The values of layer spacing, electron affinity, mean nearest-neighbour distance and minimum direct gap shown here for 12 sheets that contain antimony were obtained from calculations with r2SCAN+D3(BJ), run in the unnamed plane-wave code.

```
crystal	form	layer spacing (Å)	electron affinity (eV)	mean nearest-neighbour distance (Å)	minimum direct gap (eV)
BiSbS2I2	2 layers	8.6094	3.94	2.7425	1.967
InSbS	4 layers	5.6070	3.85	2.6243	1.549
SbSe2	2 layers	5.1732	3.91	2.5067	1.515
SbS2	2 layers	5.2016	3.51	2.3065	1.479
BiSbTeSe2	parallel, Se over Se	10.8844	4.65	2.8955	1.174
GeSbTe3	2 layers	7.1886	4.19	2.6539	0.949
SiSbTe3	4 layers	7.1385	3.95	2.5921	0.878
Bi4Sb2Te9	2 layers	10.4574	4.34	3.0517	0.781
BiSb5Te9	2 layers	10.4137	4.26	3.0251	0.672
Sb2Te3	2 layers	10.3555	4.21	3.0268	0.626
In2Bi2Sb2Te9	2 layers	10.3336	4.81	2.9750	0.601
Sb4Se3S3	3 layers	9.7188	4.92	2.6675	0.513
```

Of all the entries, Sb4Se3S3 reaches the largest electron affinity and SbS2 the smallest, with 4.92 eV and 3.51 eV respectively. There is a general tendency for a larger minimum direct gap to go with a smaller electron affinity. The comparison of BiSbS2I2 with SbS2 runs against the tendency: the minimum direct gap of BiSbS2I2 is larger (1.967 eV against 1.479 eV), whereas its electron affinity is larger (3.94 eV against 3.51 eV). The 3 crystals that contain selenium have a mean electron affinity of 4.49 eV, compared with 4.12 eV for the others.